Calculated volume per atom and minimum direct gap of crystals of space group P3m1

I computed the volume per atom and minimum direct gap of 12 crystals of space group P3m1 at the HSE06 level with VASP, and the table below summarizes the values.

| crystal | volume per atom (Å³) | minimum direct gap (eV) |
|---|---|---|
| Ga6SbAs4P | 23.4 | 0.40 |
| Al3Ga2InSb6 | 30.1 | 0.62 |
| CdHgSeS | 27.5 | 0.78 |
| Cd5HgSe2S4 | 26.8 | 1.30 |
| Cd3Se2S | 27.8 | 1.57 |
| MgCd2Te3 | 34.8 | 1.91 |
| Mg5HgSe2S4 | 24.3 | 2.24 |
| AlAgS2 | 18.4 | 2.96 |
| ZnS | 20.0 | 3.30 |
| MgZnS2 | 21.3 | 3.64 |
| AlGa2N3 | 11.0 | 3.81 |
| MgS | 22.6 | 4.54 |

Crystals with a larger minimum direct gap tend to have a smaller volume per atom, although the trend is not without exceptions. This does not hold for MgCd2Te3 and Ga6SbAs4P. Although the minimum direct gap of MgCd2Te3 is larger (1.91 eV compared with 0.40 eV), its volume per atom of 34.8 Å³ is larger than the 23.4 Å³ of Ga6SbAs4P. In this set, the volume per atom is largest for MgCd2Te3 and smallest for AlGa2N3. Separating the 4 crystals that contain cadmium from the rest gives mean volumes per atom of 29.2 Å³ and 21.4 Å³, respectively.